Here we summarize PBE calculations in VASP 6.6.1 of the outward shift of the neighbours and maximum shift of a host atom for 20 point defects in crystals that contain indium.

| crystal | crystal structure | defect | mean outward shift of neighbours (Å) | max. shift of a host atom (Å) |
|---|---|---|---|---|
| ScAl2InN4 | P3m1 | Al vacancy (site 2 of 2), cell of 31 atoms | 0.34 | 0.394 |
| GaIn3P4 | P-43m | Ga-on-P antisite, cell of 32 atoms | 0.06 | 0.110 |
| GaIn4As5 | R3m | Ga-on-In antisite (site 3 of 4), cell of 30 atoms | -0.13 | 0.154 |
| Al2Ga3InN6 | P3m1 | Al vacancy (site 1 of 2), cell of 35 atoms | 0.33 | 0.356 |
| Al2In3Sb2As3 | R3m | Al vacancy (next to 3 As and 1 Sb), cell of 29 atoms | -0.02 | 0.398 |
| ScInN2 | R-3m | In vacancy, cell of 31 atoms | 0.12 | 0.136 |
| GaInP2 | P-4m2 | Ga-on-P antisite, cell of 32 atoms | 0.05 | 0.212 |
| InAs | wurtzite | In vacancy, −3% biaxial strain in the (0001) plane, cell of 35 atoms | -0.41 | 0.431 |
| Al2GaInO6 | R3 | Al-on-In antisite, cell of 40 atoms | -0.17 | 0.234 |
| In4Sb3As | P-4m2 | In-on-Sb antisite (site 1 of 2), cell of 32 atoms | 0.02 | 0.090 |
| Al2In3Sb3As2 | R3m | Sb-on-In antisite (next to 1 As and 3 Sb), cell of 30 atoms | 0.13 | 0.309 |
| GaIn2As2P | Cm | In-on-Ga antisite (next to 3 As and 1 P), cell of 24 atoms | 0.12 | 0.150 |
| AlGaIn2Sb4 | P-4m2 | Sb-on-Ga antisite, cell of 32 atoms | 0.22 | 0.225 |
| InF3 | R-3c | F vacancy, cell of 31 atoms | 0.05 | 0.134 |
| AlGaInP3 | Cm | Al vacancy, cell of 35 atoms | -0.09 | 0.223 |
| In4PN3 | P-43m | In-on-P antisite, cell of 32 atoms | 0.21 | 0.214 |
| AlInSbN | P3m1 | Sb-on-Al antisite, cell of 36 atoms | -0.05 | 0.292 |
| In2AsP | R3m | In-on-P antisite, cell of 28 atoms | 0.20 | 0.264 |
| AlGa2In2As5 | R3m | Al-on-In antisite (site 2 of 2), cell of 30 atoms | -0.14 | 0.153 |
| In2SbAs | P3m1 | Sb vacancy, +1% biaxial strain in the (0001) plane, cell of 35 atoms | -0.24 | 0.598 |

Across the table, the maximum shift of a host atom does not follow the outward shift of the neighbours in any obvious way.